## Computed band gap and volume per atom of crystals that contain magnesium

Listed below are 10 crystals that contain magnesium together with their band gap and volume per atom. These quantities were computed with LDA, and the calculations were run in GPAW.

\begin{tabular}{lrr}
\hline
crystal & band gap (eV) & volume per atom (Å³) \\
\hline
MgZnSi2O6 (R3) & 4.85 & 8.70 \\
Mg2CdS3 (I-4m2) & 2.36 & 22.45 \\
MgZn3O4 (P-43m) & 1.38 & 11.27 \\
Ca2Mg3CdSb4 (Cm) & 0.54 & 26.63 \\
Mg3SbAs (C2/m) & 0.40 & 22.71 \\
Mg4SiPb (P4/mmm) & 0.00 & 22.83 \\
MgCu2Ge (Heusler) & 0.00 & 13.46 \\
Mg3Hf3Tl2 (Amm2) & 0.00 & 20.50 \\
MgCoNi2C (P4/mmm) & 0.00 & 10.29 \\
MgSe2 (CdI2 type) & 0.00 & 21.22 \\
\hline
\end{tabular}

The values of the volume per atom span the interval between 8.70 Å³, found for MgZnSi2O6, and 26.63 Å³, found for Ca2Mg3CdSb4. The volume per atom does not follow the band gap in any recognizable way across the crystals listed.